## Crystals of four elements: transverse speed of sound and density

For each of 9 crystals of four elements, the table gives transverse speed of sound and density. The values come from calculations with PET-OMat-S, carried out in UPET 0.3.1.

```
crystal             transverse speed of sound (km/s)  density (g/cm³)
MnFeNi5Ir (Pmm2)                                 3.0             10.6
TaMnAlCo (F-43m)                                 3.5             10.2
NiAgPdSn (Amm2)                                  1.5             10.0
Ta2Mo8Si3Ge3 (C2)                                3.2              9.8
VCo8Si2Ge (Pm)                                   3.4              8.2
ZrNb2CN2 (Imm2)                                  4.3              7.6
GaIn4SbAs4 (Imm2)                                2.2              5.3
MgZnCd2Se4 (Amm2)                                2.0              4.8
Al2Ga2InP5 (I-4m2)                               3.5              3.5
```

A relation between density and transverse speed of sound cannot be made out from these values.